Calculations with PBE+D3(BJ) in VASP gave the density and density of states near the Fermi level listed here for 12 crystals that contain boron.

```
crystal    structure  density (g/cm³)  DOS within 0.2 eV of the Fermi level (states/eV per atom)
AlB3As2N2       Imm2             3.30                                                        0.0
AlB3As4         Pmm2             3.87                                                        0.1
Al2B3PN4         R3m             3.25                                                        0.1
Al2B2AsN3        R3m             3.93                                                        0.1
GaB3P2N2          Cm             3.33                                                        0.2
InB3P2N2          Cm             3.81                                                        0.2
InB3SbN3        Pmm2             3.31                                                        0.2
B3SbN4          Pmm2             3.33                                                        0.2
BSbP2          P-3m1             4.79                                                        0.3
AlBAs2         P-3m1             4.47                                                        0.3
Al2B2As3P      P-6m2             4.04                                                        0.4
VGeBC            R3m             5.29                                                        0.6
```

The highest density in the table belongs to VGeBC, at 5.29 g/cm³, and the lowest to Al2B3PN4, at 3.25 g/cm³. Across the table, the density tends to be higher in crystals whose density of states near the Fermi level is higher. The tendency does not hold for GaB3P2N2 and Al2B2AsN3. Although the density of states near the Fermi level of GaB3P2N2, 0.2 states/eV per atom, is higher than that of Al2B2AsN3, 0.1 states/eV per atom, its density of 3.33 g/cm³ is lower than the 3.93 g/cm³ of Al2B2AsN3. The mean density is 3.47 g/cm³ for the 7 crystals that contain nitrogen and 4.49 g/cm³ for the others.

Whether each of these crystals can be made is not shown by such calculations. Some exist only on paper.